For 7 crystals of space group P-43m, the table lists bulk modulus and lattice parameter a. These are calculated values, obtained with r2SCAN+D4 in the unnamed plane-wave code.

| crystal | bulk modulus (GPa) | a (Å) |
|---|---|---|
| GaIn3As4 | 62.78 | 5.9760 |
| Al3BAs4 | 87.09 | 5.4505 |
| CuAg3Br4 | 37.90 | 6.0596 |
| Al3BN4 | 235.45 | 4.1840 |
| Cu3AgBr4 | 46.76 | 5.7705 |
| Al3BP4 | 104.61 | 5.2396 |
| Ga3InAs4 | 70.26 | 5.7563 |

The bulk modulus ranges from 37.90 GPa for CuAg3Br4 up to 235.45 GPa for Al3BN4. The table suggests that the lattice parameter a tends to be smaller in crystals whose bulk modulus is higher, at least as a rule. GaIn3As4 goes against this: its bulk modulus is higher than that of Cu3AgBr4 (62.78 GPa against 46.76 GPa), yet its lattice parameter a is larger (5.9760 Å against 5.7705 Å). If you take the 3 crystals that contain boron, their mean bulk modulus comes to 142.38 GPa, against 54.42 GPa for the remainder.